Defect formation energy, outward shift of the neighbours and maximum shift of a host atom computed for palladium vacancies

Calculated values of defect formation energy, outward shift of the neighbours and maximum shift of a host atom for 9 palladium vacancies follow. Method: PET-OMAD-S, program: UPET.

```
crystal,crystal structure,defect,defect formation energy (eV),mean outward shift of neighbours (Å),max. shift of a host atom (Å)
PdPtSi2,P2_1/m,"Pd vacancy, cell of 31 atoms",1.901,-0.09,0.22
Pd2Si,P-62m,"Pd vacancy (4-fold site), cell of 26 atoms",1.667,-0.09,0.20
SrPd2Ge2,I4/mmm,"Pd vacancy, cell of 24 atoms",1.474,-0.11,0.14
LuInPd,P-62m,"Pd vacancy (next to 6 In and 3 Lu), cell of 26 atoms",1.291,-0.09,0.30
CaPd2P2,I4/mmm,"Pd vacancy, cell of 24 atoms",1.020,-0.03,0.06
PdBi,NiAs type,"Pd vacancy, cell of 31 atoms",0.832,-0.05,0.06
InAuPd3Sn,P3m1,"Pd vacancy (next to 3 Au, 2 In, 3 Pd and 3 Sn), cell of 35 atoms",0.734,-0.07,0.13
PdPb2,I4/mcm,"Pd vacancy, cell of 23 atoms",0.044,-0.01,0.04
InPd,P4/mmm,"Pd vacancy, +1% biaxial strain in the (001) plane, cell of 31 atoms",-0.090,-0.04,0.04
```

Crystals with a larger maximum shift of a host atom mostly have a higher defect formation energy as well. Compare the Pd vacancy in LuInPd with the Pd vacancy in Pd2Si: maximum shift of a host atom 0.30 Å and 0.20 Å, defect formation energy 1.291 eV and 1.667 eV. Here the larger maximum shift of a host atom comes with the lower defect formation energy. The defects carry no charge. Each energy assumes atoms are exchanged with the pure elements.